Calculated densities of states near the Fermi level for crystals of space group P3m1

For 16 crystals of space group P3m1 I have put together the densities of states near the Fermi level below. None of these numbers are measured. They come from LDA calculations run in FLEUR MaX-R8.1. The crystal structures themselves had been relaxed beforehand with a different method, rev-vdW-DF2. The mean atomic mass column did not need any calculation, since it comes straight from the chemical formula.

```
crystal     mean atomic mass (u)  DOS within 0.2 eV of the Fermi level (states/eV per atom)
ReSnTe4                    135.9                                                      0.855
NbReSe2S2                   83.5                                                      0.777
TaReSe2S2                   98.2                                                      0.760
ReSnTe3Se                  127.8                                                      0.669
NbBiCl                     112.4                                                      0.580
VCrSe2S2                    54.2                                                      0.571
ReWTe3S                    130.8                                                      0.555
TaMoTe2Se2                 115.0                                                      0.525
ReMoSe2S2                   84.0                                                      0.503
Al2CuSnS5                   44.1                                                      0.316
InBSbN                      65.3                                                      0.314
AlBSbN                      43.4                                                      0.261
Si3GeSnC3                   39.0                                                      0.233
AlBPN                       20.7                                                      0.135
AlBAsN                      31.7                                                      0.132
Ge2BiSbSe5                  96.8                                                      0.130
```

The density of states near the Fermi level is highest for ReSnTe4 (0.855 states/eV per atom) and lowest for Ge2BiSbSe5 (0.130 states/eV per atom). There is a tendency for a higher density of states near the Fermi level to go with a higher mean atomic mass. It is a tendency, not a strict rule. The tendency does not hold for NbReSe2S2 and ReWTe3S. Although NbReSe2S2 has a higher density of states near the Fermi level (0.777 states/eV per atom against 0.555 states/eV per atom), its mean atomic mass (83.5 u) is lower than that of ReWTe3S (130.8 u). Likewise, Al2CuSnS5 has a higher density of states near the Fermi level than Ge2BiSbSe5 (0.316 states/eV per atom and 0.130 states/eV per atom), but the mean atomic mass of Al2CuSnS5 is lower than that of Ge2BiSbSe5, with 44.1 u against 96.8 u. The density of states near the Fermi level is almost identical for AlBAsN and Ge2BiSbSe5, at 0.132 states/eV per atom and 0.130 states/eV per atom. Their mean atomic mass is not: 31.7 u for AlBAsN and 96.8 u for Ge2BiSbSe5. Take AlBPN 0.135 states/eV per atom, AlBAsN 0.132 states/eV per atom, AlBSbN 0.261 states/eV per atom. Only one element is replaced each time, by the next one down the same group, yet the density of states near the Fermi level goes up at some steps and down at others.